# A table of maximum atomic spin moment, density of states near the Fermi level and degree of spin polarisation near the Fermi level for crystals of space group I4/mmm

For 7 crystals of space group I4/mmm, the maximum atomic spin moment, density of states near the Fermi level and degree of spin polarisation near the Fermi level were calculated with r2SCAN, using VASP 6.6.1. The results are gathered in the table below. The crystal structures were relaxed beforehand with PBE, a different method from the one used for these values. The column with the mean atomic mass is not calculated. Its values follow from the formula of each crystal.

```
crystal,max. spin moment of an atom (μB),mean atomic mass (u),DOS within 0.2 eV of the Fermi level (states/eV per atom),degree of spin polarisation (%)
CrCd2O4,2.0,48.69,0.307,99.53
Fe4Ni,2.8,56.41,0.710,62.58
Fe3Ni2,2.9,56.98,0.660,61.24
ScMn5Sn2C2,3.6,58.11,0.469,29.50
Fe3Pd2,3.1,76.08,0.637,63.32
Ni5Au3,0.8,110.55,1.311,75.28
Fe3Pt2,3.1,111.54,0.685,63.49
```

If we compare the degree of spin polarisation near the Fermi level with the maximum atomic spin moment, we see a general tendency for a higher degree of spin polarisation near the Fermi level to come with a smaller maximum atomic spin moment. Fe3Pt2 and Fe4Ni are one example that goes against this tendency. Fe3Pt2 has the higher degree of spin polarisation near the Fermi level (63.49 % against 62.58 %), but its maximum atomic spin moment is larger: 3.1 μB against 2.8 μB. Among the crystals in the table, ScMn5Sn2C2 has the largest maximum atomic spin moment (3.6 μB), and Ni5Au3 has the smallest maximum atomic spin moment (0.8 μB). The 4 crystals that contain iron have a mean maximum atomic spin moment of 3.0 μB, while the others average 2.1 μB.